Calculated surface energy, electron affinity, minimum direct gap and ionisation energy of films that contain aluminium

This table holds 8 films that contain aluminium. Each row gives the surface energy, electron affinity, minimum direct gap and ionisation energy, calculated with PBE in Quantum ESPRESSO.

| crystal | crystal structure | film | surface energy (J/m²) | electron affinity (eV) | minimum direct gap (eV) | ionisation energy (eV) |
|---|---|---|---|---|---|---|
| AlN(0001) | P6_3/mmc | 8.4 Å | 0.8 | 2.1 | 3.601 | 5.4 |
| AlCuS2(110) | I-42d | 7.5 Å | 0.5 | 3.7 | 1.881 | 5.5 |
| Al2GaP3(11-20) | P3m1 | 3.9 Å | 0.7 | 3.8 | 2.233 | 5.9 |
| TaAlO4(001) | P2/c | 4.9 Å | 1.2 | 4.0 | 2.763 | 6.8 |
| AlGaO3(100) | C2/m | 6.0 Å | 0.4 | 4.1 | 3.111 | 7.2 |
| HfAlN2F(11-20) | P-6m2 | 6.6 Å | 0.9 | 4.2 | 0.244 | 4.4 |
| AlGa2P2N(100) | Imm2 | 5.5 Å | 0.9 | 4.7 | 0.399 | 5.1 |
| AlInO3(11-20) | R3c | 10.4 Å | 1.2 | 4.8 | 1.746 | 6.6 |

At the top of the minimum direct gap scale stands AlN(0001), with 3.601 eV. At the bottom stands HfAlN2F(11-20), with 0.244 eV. Crystals with a larger minimum direct gap mostly have a smaller electron affinity. An exception is AlGaO3(100) against AlCuS2(110): AlGaO3(100) has the larger minimum direct gap of the two (3.111 eV against 1.881 eV), yet its electron affinity of 4.1 eV is larger than that of AlCuS2(110) (3.7 eV).